We used SIESTA 5.4.2 with WC to calculate the band gap and lattice parameter a of 7 crystals of space group P6_3/m. The table shows what came out.

```json
[
  {"crystal": "V3S4", "band gap (eV)": 0.00, "a (Å)": 9.025},
  {"crystal": "Sn3N4", "band gap (eV)": 0.00, "a (Å)": 8.890},
  {"crystal": "BCl3", "band gap (eV)": 1.26, "a (Å)": 8.845},
  {"crystal": "Ge3N4", "band gap (eV)": 1.85, "a (Å)": 8.111},
  {"crystal": "LaBr3", "band gap (eV)": 3.11, "a (Å)": 7.932},
  {"crystal": "LaCl3", "band gap (eV)": 3.85, "a (Å)": 7.452},
  {"crystal": "Si3N4", "band gap (eV)": 4.02, "a (Å)": 7.645}
]
```

- The band gap falls steadily along Si3N4 4.02 eV, Ge3N4 1.85 eV, Sn3N4 0.00 eV, where one element moves down its group of the periodic table.
- Crystals with a larger band gap mostly have a smaller lattice parameter a.
- This does not hold for Si3N4 and LaCl3, though: the band gap of Si3N4 is larger (4.02 eV compared with 3.85 eV), yet its lattice parameter a is larger than that of LaCl3 (7.645 Å compared with 7.452 Å).